This page gathers density, formation energy and mean nearest-neighbour distance for 12 crystals of space group P-3m1. None of these numbers are measured. They come from SevenNet-0 calculations run in SevenNet.

| crystal | density (g/cm³) | formation energy (eV/atom) | mean nearest-neighbour distance (Å) |
|---|---|---|---|
| Rb2SnF6 | 4.08 | −2.731 | 2.23 |
| YTiAl2O6 | 4.32 | −3.041 | 1.93 |
| SrZn2P2 | 4.45 | −0.706 | 2.60 |
| Al2Ni | 4.52 | −0.355 | 2.48 |
| LaTiAl2O6 | 4.84 | −2.932 | 1.94 |
| Sr3Sc2HfO9 | 5.27 | −3.008 | 2.23 |
| SrZn2As2 | 5.28 | −0.670 | 2.70 |
| SrZn2N2 | 5.92 | −0.304 | 2.27 |
| LaLuAl2O6 | 6.15 | −3.214 | 1.95 |
| CoNiTe2 | 8.56 | −0.166 | 2.61 |
| ScGaAu2O4 | 8.86 | −1.711 | 2.07 |
| TaWN2 | 15.47 | −0.579 | 2.21 |

SrZn2As2 comes out on top in mean nearest-neighbour distance, at 2.70 Å, while YTiAl2O6 sits at the bottom with 1.93 Å. On the whole, a higher formation energy goes with a larger mean nearest-neighbour distance in this table. Expect some exceptions.

The tendency does not hold for SrZn2N2 and SrZn2As2. The formation energy of SrZn2N2 is −0.304 eV/atom and that of SrZn2As2 is −0.670 eV/atom, but the mean nearest-neighbour distance of SrZn2N2 (2.27 Å) is smaller than that of SrZn2As2 (2.70 Å). A further counterexample: ScGaAu2O4 has a higher formation energy than Sr3Sc2HfO9 (−1.711 eV/atom and −3.008 eV/atom), yet the mean nearest-neighbour distance of ScGaAu2O4 is smaller, at 2.07 Å against 2.23 Å for Sr3Sc2HfO9. Replacing one element by the next heavier member of its group raises the mean nearest-neighbour distance at each step: SrZn2N2 2.27 Å, SrZn2P2 2.60 Å, SrZn2As2 2.70 Å.